Elastic constant C12, formation energy and elastic constant C13 for a set of crystals that contain aluminium

For 10 crystals that contain aluminium I calculated the elastic constant C12, formation energy and elastic constant C13 with SevenNet-0, running the calculations in SevenNet. The table lists the results. The column with the mean atomic mass comes from the formulas, not from the calculations. Calculations of this kind do not show whether all of these crystals can be made, and some of them exist only on paper.

| crystal | mean atomic mass (u) | C12 (GPa) | formation energy (eV/atom) | C13 (GPa) |
|---|---|---|---|---|
| YZr3HfAlN2 (P3m1) | 74.5 | 88 | −1.0304 | 96 |
| TiAl2Ag (I-4m2) | 52.4 | 108 | −0.2416 | 66 |
| AlB4N5 (R3m) | 14.0 | 230 | −1.0420 | 156 |
| AlB2AsP2 (I-4m2) | 30.9 | 53 | −0.2184 | 88 |
| Al4Ni2PtRu (R-3m) | 65.2 | 156 | −0.8187 | 139 |
| Zn2Al3InO8 (R-3m) | 32.5 | 113 | −2.3287 | 100 |
| YScAlInO6 (R3) | 37.2 | 103 | −2.8185 | 64 |
| Al4AgPtRu2 (R-3m) | 76.6 | 151 | −0.6156 | 141 |
| Al8Co (I4/mmm) | 30.5 | 91 | −0.1026 | 66 |
| ZrAl8Co4 (I4/mmm) | 41.8 | 105 | −0.5689 | 81 |

Crystals with a higher elastic constant C13 mostly have a higher elastic constant C12 as well. Compare YZr3HfAlN2 with TiAl2Ag. With 96 GPa against 66 GPa, YZr3HfAlN2 has a higher elastic constant C13, yet its elastic constant C12 of 88 GPa is lower than the 108 GPa of TiAl2Ag. The elastic constant C12 is highest for AlB4N5, at 230 GPa, and lowest for AlB2AsP2, at 53 GPa.